### Computed change in volume per atom and distance to the site's neighbours for point defects in crystals that contain selenium

The following table gives calculated values for 10 point defects in crystals that contain selenium. The change in volume per atom and distance to the site's neighbours were computed with vdW-DF-C09, and all runs were performed with SIESTA.

| crystal | crystal structure | defect | change in volume (%) | mean distance to neighbours (Å) |
|---|---|---|---|---|
| NbWTeSe3 | Pm | 8.33% P | -0.443 | 2.45 |
| Mo2SeS3 | P3m1 | 8.33% P | -0.922 | 2.43 |
| MgZnSe2 | P6_3mc | 12.5% Sb | 2.176 | 2.85 |
| Pb2SeS | R-3m | 25% P | -1.281 | 2.94 |
| NbWSe2S2 | P-6m2 | 25% As | -1.176 | 2.79 |
| W4Te3Se2S3 | Pm | 25% Sb | 3.983 | 2.86 |
| Mo2TeSe2S | P3m1 | 25% Br | 1.163 | 2.71 |
| Sn2TeSeS2 | P3m1 | In-doped, cell of 24 atoms | -1.005 | 2.72 |
| Mo2TeSeS2 | P3m1 | I-doped, cell of 24 atoms | -0.245 | 2.79 |
| W2TeSe2S | P3m1 | 8.33% Br | 0.096 | 2.67 |

The values of distance to the site's neighbours are bounded by those of Pb2SeS with 25% P and Mo2SeS3 with 8.33% P, at 2.94 Å and 2.43 Å respectively. The values of distance to the site's neighbours and change in volume per atom do not appear to be related in any systematic way here.